Calculated layer spacing and mean nearest-neighbour distance for sheets that contain molybdenum

The table below lists the layer spacing and mean nearest-neighbour distance of 13 sheets that contain molybdenum, which I calculated with PBE+D3(BJ) in GPAW.

```
crystal,form,layer spacing (Å),mean nearest-neighbour distance (Å)
WMoTe2Se2,2 layers,6.81,2.6112
WMoSe2S2,3 layers,6.23,2.4426
WMo2Se3S3,2 layers,6.26,2.4430
WMo3S8,2 layers,6.04,2.4015
Mo2SeS3,2 layers,6.17,2.4199
MoTeS,"parallel, Te over Mo",6.48,2.5158
WMoAs2I2,2 layers,12.88,2.6420
WMoSeS3,2 layers,6.16,2.4222
Mo4Te7S,2 layers,13.23,2.6645
MoAsF,3 layers,6.07,2.3114
MoS2,2 layers,6.02,2.4009
ReMoSe2S2,2 layers,6.21,2.4273
MoSeS,5 layers,6.21,2.4445
```

- On the whole, the mean nearest-neighbour distance is larger where the layer spacing is larger.
- I note WMoSe2S2 against MoSeS as an exception: the layer spacing is 6.23 Å vs. 6.21 Å, so the layer spacing of WMoSe2S2 is larger, while its mean nearest-neighbour distance, 2.4426 Å, is smaller than the 2.4445 Å I get for MoSeS.
- I get the largest mean nearest-neighbour distance for Mo4Te7S, at 2.6645 Å, and the smallest mean nearest-neighbour distance for MoAsF, at 2.3114 Å.